**Shear modulus and transverse speed of sound for crystals that contain thorium**

Below are the shear modulus and transverse speed of sound of 11 crystals that contain thorium, as calculated using MACE-MPA-0 in MACE.

```
crystal	shear modulus (GPa)	transverse speed of sound (km/s)
Th3HfPd12 (P-3m1)	60	2.21
ThCo2As2 (P4/nmm)	61	2.46
Th2Cu (I4/mcm)	22	1.39
ThCdIr (P-62m)	29	1.48
Th2SiGeO8 (I-4m2)	58	2.93
Th2CoN3 (Immm)	79	2.67
Th2ZnN3 (Immm)	74	2.63
ThHf2O6 (C2/m)	60	2.67
ThB2C (R-3m)	90	3.20
ThLuAl6 (P-6m2)	35	2.47
ThBaTe4 (C2/m)	12	1.34
```

The transverse speed of sound ranges from 1.34 km/s for ThBaTe4 to 3.20 km/s for ThB2C. The data suggest that the shear modulus is generally higher for crystals with a higher transverse speed of sound. This does not hold for every pair. Th2SiGeO8 has the higher transverse speed of sound (2.93 km/s against 2.46 km/s for ThCo2As2), yet its shear modulus is lower: 58 GPa against 61 GPa. Another departure from the trend is seen with ThLuAl6 and Th3HfPd12. The transverse speed of sound of ThLuAl6 is higher than that of Th3HfPd12 (2.47 km/s against 2.21 km/s), but the shear modulus of ThLuAl6 is lower, at 35 GPa compared with 60 GPa.